Summary of minimum direct gaps in crystals that contain fluorine

Using Quantum ESPRESSO with AM05, we computed the minimum direct gaps of 13 crystals that contain fluorine. The table summarizes the results. Prior to these calculations, each structure was relaxed using PBEsol. The mean atomic mass is not a calculated result but follows from the formula.

```
crystal     structure  mean atomic mass (u)  minimum direct gap (eV)
PbClF          P4/nmm                  87.2                    3.430
MgCdHF3          Cmcm                  32.5                    4.534
Ba2YTaF12        C222                  48.3                    4.807
SbF3             Pnma                  44.7                    4.910
Ca2PbF6         P-3m1                  44.6                    5.008
BiF3             Pnma                  66.5                    5.204
RbBe2BO3F2        R32                  22.3                    6.283
CsBe2BO3F2        R32                  27.5                    6.299
KBe2BO3F2         R32                  17.1                    6.373
LiBe2BO3F2        R32                  13.5                    6.391
SrCa2F6         P-3m1                  31.3                    7.412
YF3             P-3m1                  36.5                    7.777
NaBF4            Cmcm                  18.3                    8.434
```

Of all entries, NaBF4 has the largest minimum direct gap, at 8.434 eV, and PbClF the smallest, at 3.430 eV. Across the table, mean atomic mass and minimum direct gap mostly move in opposite directions, a higher mean atomic mass usually meaning a smaller minimum direct gap. Compare BiF3 and MgCdHF3: BiF3 has the higher mean atomic mass, 66.5 u against 32.5 u, yet its minimum direct gap of 5.204 eV is larger than the 4.534 eV found for MgCdHF3.